The Debye temperature, elastic constant C11 and Poisson's ratio below were calculated for 11 crystals of two elements with SevenNet-l3i5, using SevenNet.

```
crystal    structure  elastic Debye temperature (K)  C11 (GPa)  Poisson's ratio
NbC        rock salt                         687.90        652            0.263
HfB2          P6/mmm                         577.59        484            0.245
Ni4Ru5        I4/mmm                         377.51        381            0.377
Nb3Si          Pm-3n                         432.42        331            0.308
TaO2            Pa-3                         231.58        288            0.449
NiSi2       fluorite                         271.48        170            0.447
Zn3Mo     Cu3Au type                         279.66        148            0.382
ScAl3     Cu3Au type                         440.76        142            0.315
SnS        rock salt                         239.25        123            0.332
Th3Pb2        P4/mbm                         143.37         98            0.368
GeSn     zinc blende                         184.01         74            0.370
```

Of all entries, NbC has the highest elastic constant C11 (652 GPa) and GeSn the lowest elastic constant C11 (74 GPa). In most cases, a crystal with a higher elastic constant C11 also has a higher Debye temperature. TaO2 goes against this: its elastic constant C11 is higher than that of ScAl3 (288 GPa against 142 GPa), yet its Debye temperature is lower (231.58 K against 440.76 K).